## Calculated Debye temperature, bulk modulus and volume per atom of crystals of space group R3m that contain selenium

The 9 crystals of space group R3m that contain selenium below are listed with their Debye temperature, bulk modulus and volume per atom, computed by MACE-MPA-0 in MACE 0.3.16.

```
crystal	elastic Debye temperature (K)	bulk modulus (GPa)	volume per atom (Å³)
ZnAlAsSe	315.96	69	23.500
CuGeAsSe	235.27	56	22.433
Cd2Pb3SeS4	181.14	53	24.961
CuGeSbSe	213.81	49	25.287
Zn5Te2SeS2	241.89	49	24.706
LuTlSeS	203.85	40	27.020
MgAlGaSe4	222.94	39	24.591
GaAuSe2	125.17	33	27.427
VTl3SeS3	140.22	26	27.919
```

No crystal in the table exceeds VTl3SeS3 in volume per atom (27.919 Å³), and none falls below CuGeAsSe (22.433 Å³). Crystals with a higher Debye temperature tend to have a smaller volume per atom. The trend does not hold for ZnAlAsSe relative to CuGeAsSe: Debye temperature 315.96 K against 235.27 K, volume per atom 23.500 Å³ against 22.433 Å³. The crystal with the higher Debye temperature thus has the larger volume per atom.